Below are the shear modulus and bulk modulus for 8 crystals that contain lithium, calculated with PET-OMAD-S as implemented in UPET.

```
crystal     structure  shear modulus (GPa)  bulk modulus (GPa)
Li4CdPdPb2        R3m                   16               46.22
NaLiCrO4         Cmcm                   17               44.12
Li2Ga2SeS3         Cm                   17               40.84
LiBiSe2          R-3m                   22               38.27
Li4SeS         P4/mmm                   28               37.67
BaLiSb       P6_3/mmc                   23               30.83
NaLi3Te2        Pn-3m                   10               27.19
SrLi        CsCl type                    8               12.15
```

Comparing the shear modulus with the bulk modulus row by row, no consistent pattern shows up. Taking only the 3 crystals that contain selenium, the average shear modulus is 22 GPa, compared with 15 GPa for those that do not. Li4SeS has the highest shear modulus in the table at 28 GPa, while SrLi has the lowest at 8 GPa.